Calculations with PBE, performed in Quantum ESPRESSO 7.5, provide the formation energy and minimum direct gap of 10 crystals that contain tungsten, which are shown in the table. While the other quantities were calculated, the mean atomic mass is obtained simply from the formula.

| crystal | formation energy (eV/atom) | minimum direct gap (eV) | mean atomic mass (u) |
|---|---|---|---|
| WS3 (P4/ncc) | -0.3266 | 0.933 | 70.00 |
| WSnO5 (Pm) | -1.7543 | 1.237 | 54.65 |
| NaInW2O8 (I-4) | -1.9699 | 2.083 | 52.79 |
| W3MoO12 (Pmm2) | -2.0846 | 0.396 | 52.47 |
| WMoO6 (P4/n) | -2.0328 | 0.555 | 46.97 |
| WMoO6 (Pmma) | -2.0335 | 0.210 | 46.97 |
| NaScW2O8 (I-4) | -2.4010 | 3.265 | 46.97 |
| K2TiWO6 (R3m) | -2.4011 | 2.179 | 40.59 |
| Sc3Ga3WO12 (R3) | -2.5054 | 3.418 | 37.89 |
| Li2WO4 (spinel) | -2.2337 | 4.758 | 37.39 |

Crystals with a higher formation energy tend to have a higher mean atomic mass as well, although the relation is not strict. A case that does not fit is that of WMoO6 (P4/n) and W3MoO12. The formation energy is -2.0328 eV/atom for WMoO6 (P4/n) and -2.0846 eV/atom for W3MoO12, and the mean atomic mass is 46.97 u and 52.47 u, so the crystal with the higher formation energy here has the lower mean atomic mass. Of all the entries, Sc3Ga3WO12 shows the lowest formation energy and WS3 the highest, with values of -2.5054 eV/atom and -0.3266 eV/atom respectively.